## A computational survey of static permittivity, lattice parameter c and refractive index in crystals of space group P2/c that contain oxygen

The table lists the static permittivity, lattice parameter c and refractive index of 9 crystals of space group P2/c that contain oxygen, calculated at the PBEsol level with the unnamed code.

```
crystal    static relative permittivity   c (Å)  long-wavelength refractive index
NbBiO4                             51.4  5.3633                              2.65
NbTlO4                             26.7  5.2123                              2.56
TaBiO4                             41.7  5.3798                              2.52
AlGaCu2O4                          10.1  5.0356                              2.43
ScNbO4                             26.6  5.0720                              2.34
NbInO4                             20.9  5.1431                              2.31
TaInO4                             18.1  5.1613                              2.23
LuTaO4                             18.0  5.2208                              2.19
GeSnO4                             14.1  5.0059                              2.18
```

- Of all entries, TaBiO4 shows the largest lattice parameter c, 5.3798 Å, whereas the lattice parameter c of GeSnO4, 5.0059 Å, is the smallest.
- With some exceptions, the crystals with a higher static permittivity also show a larger lattice parameter c.
- This tendency is not without exceptions. Although ScNbO4 has the higher static permittivity (26.6 against 18.0 for LuTaO4), its lattice parameter c of 5.0720 Å is smaller than that of LuTaO4, 5.2208 Å.
- The 3 crystals that contain tantalum have a mean lattice parameter c of 5.2540 Å, compared with 5.1387 Å for the remaining entries.